The values in this table were calculated, not taken from elsewhere: net spin moments per atom for 13 crystals that contain copper, from r2SCAN runs in VASP. All structures had been relaxed with PBE+U first, and the calculations here were done on those. The mean atomic mass was derived from the formula rather than from the runs.

```
crystal             mean atomic mass (u)  net moment per atom (μB)
CsVCuF6 (C2/c)                        40                     0.000
CsMnCuF5 (Imma)                       43                     0.500
RbVCuF5 (Imma)                        37                     0.250
Rb2VCu3F10 (C2/m)                     38                     0.250
Mn2ZnCu3F12 (Cmmm)                    33                     0.717
VCuAgO4 (Pnma)                        41                     0.000
Ca2VCu2O5 (Cmmm)                      34                     0.000
Ba2Fe2CuO5 (Immm)                     53                     0.000
Rb2CoCuF6 (C2/m)                      41                     0.400
NbV3Cu2O8 (R-3m)                      36                     0.000
Na3V3CuO8 (P-1)                       28                     0.333
MnCrCu2O4 (C2/c)                      37                     0.875
FeCo3Cu3O8 (R-3m)                     37                     0.680
```

There was no clear trend between the mean atomic mass and the net spin moment per atom in this set. For the 3 crystals that contain manganese, the net spin moment per atom averaged 0.697 μB, compared with 0.191 μB for the remaining ones.